Below are 12 crystals that contain magnesium with their Debye temperature, longitudinal speed of sound and Poisson's ratio, each calculated in SevenNet using SevenNet-0.

```
crystal           structure  elastic Debye temperature (K)  longitudinal speed of sound (km/s)  Poisson's ratio
MgSiN2                I-42d                            797                               9.675           0.2847
Mg2Zn2SiGeO8           Imm2                            631                               7.674           0.2974
Mg2SiGeO6                Cc                            552                               6.778           0.2724
MgPbB4C4               P2/m                            475                               6.663           0.3484
Mg5HgO6                C2/m                            492                               6.442           0.3305
MgCo2O3                Imm2                            373                               5.821           0.3807
MgHfO3                  R-3                            454                               5.774           0.2971
Mg2Ge          antifluorite                            305                               4.947           0.3154
Mg3ZnCd2Se3S3          P31m                            245                               4.374           0.3393
Li4Mg2Sn2SeS7            P1                            266                               4.327           0.3072
MgAlGaSe4               I-4                            238                               3.826           0.2764
Cs3Mg3Br5Cl4            P-1                            159                               2.823           0.3001
```

As a rule, where the Debye temperature is higher, the longitudinal speed of sound is higher too. Not every pair follows the rule. The Debye temperature of Mg5HgO6 is higher than that of MgPbB4C4, 492 K against 475 K, yet its longitudinal speed of sound, 6.442 km/s, is lower than that of MgPbB4C4, 6.663 km/s. Splitting the table gives a mean longitudinal speed of sound of 8.042 km/s for the 3 crystals that contain silicon and 5.000 km/s for the rest. The highest longitudinal speed of sound belongs to MgSiN2 (9.675 km/s), the lowest to Cs3Mg3Br5Cl4 (2.823 km/s). Whether every crystal listed can be made remains open, since calculations of this kind do not show it. Some exist only on paper.